Here we collect the band gaps of 8 crystals of space group P4/mmm that contain tin. The values come from calculations with r2SCAN, run in GPAW. The geometries come from an earlier relaxation with PBE. The mean atomic mass is set by the formula of each crystal. The calculations do not affect it.

| crystal | mean atomic mass (u) | band gap (eV) |
|---|---|---|
| Ca2ZrSnO6 | 38.6 | 3.24 |
| Sr2ZrSnO6 | 48.1 | 3.05 |
| Ba2ZrSnO6 | 58.1 | 2.65 |
| Sr2TiSnO6 | 43.8 | 2.29 |
| SnPb3Te4 | 156.3 | 0.61 |
| FeSn2 | 97.8 | 0.00 |
| FeCo2SnC | 60.9 | 0.00 |
| InSn | 116.8 | 0.00 |

In most cases, a higher mean atomic mass comes with a smaller band gap. SnPb3Te4 and FeSn2 go against this trend. SnPb3Te4 has the higher mean atomic mass of the two, 156.3 u against 97.8 u. Yet its band gap is larger: 0.61 eV against 0.00 eV.